**Point defects in crystals that contain gallium: outward shift of the neighbours, defect formation energy and maximum shift of a host atom**

Below are 12 point defects in crystals that contain gallium with their outward shift of the neighbours, defect formation energy and maximum shift of a host atom. All values were calculated with PET-OMat-S using UPET.

| crystal | crystal structure | defect | mean outward shift of neighbours (Å) | defect formation energy (eV) | max. shift of a host atom (Å) |
|---|---|---|---|---|---|
| ScAl3Ga2N6 | C2/m | Sc-on-Ga antisite, cell of 36 atoms | 0.05 | -3.561 | 0.058 |
| AlGaInP3 | P3m1 | Al-on-Ga antisite (site 1 of 2), cell of 36 atoms | -0.01 | -0.422 | 0.011 |
| Ga2In4As3P3 | Cm | Ga-on-In antisite (site 4 of 4), cell of 36 atoms | -0.14 | -0.320 | 0.149 |
| GaAlAs2 | R3m | Al-on-Ga antisite, cell of 28 atoms | -0.01 | -0.294 | 0.010 |
| AlGaIn4As2P4 | C222 | Ga-on-In antisite (site 1 of 2), cell of 24 atoms | -0.13 | -0.243 | 0.140 |
| GaFe6Bi | P-6m2 | Fe vacancy (site 1 of 2), cell of 23 atoms | 0.00 | 0.603 | 0.217 |
| AlGaAsN | P3m1 | Al vacancy, cell of 35 atoms | 0.54 | 0.866 | 0.543 |
| Ga3AlAs4 | Cm | As-on-Ga antisite (site 2 of 3), +1% biaxial strain in the (001) plane, cell of 32 atoms | 0.12 | 1.886 | 0.138 |
| Al2GaSb3 | P3m1 | Al vacancy (site 2 of 2), cell of 23 atoms | -0.17 | 2.268 | 0.306 |
| Ga4SbAs3 | P-43m | Sb vacancy, cell of 31 atoms | -0.28 | 2.421 | 0.276 |
| YScGaInN4 | P2/m | In-on-Sc antisite, cell of 32 atoms | 0.05 | 4.191 | 0.163 |
| Ga2InN3 | Cm | Ga vacancy (site 1 of 4), cell of 23 atoms | 0.22 | 7.136 | 0.255 |

The defect formation energy of the Ga vacancy in Ga2InN3 is the highest in the table, at 7.136 eV, and that of the Sc-on-Ga antisite in ScAl3Ga2N6 the lowest, at -3.561 eV. As a tendency, a higher defect formation energy goes with a larger maximum shift of a host atom. Compare the In-on-Sc antisite in YScGaInN4 with the Al vacancy in AlGaAsN: the defect formation energy is 4.191 eV against 0.866 eV, so higher for the In-on-Sc antisite in YScGaInN4, while the maximum shift of a host atom of the In-on-Sc antisite in YScGaInN4 is smaller, 0.163 Å against 0.543 Å. Averaged over the 7 crystals that contain aluminium, the defect formation energy is 0.071 eV. The remaining crystals average 2.806 eV. The defects are neutral, and their energies are for atoms exchanged with the pure elements.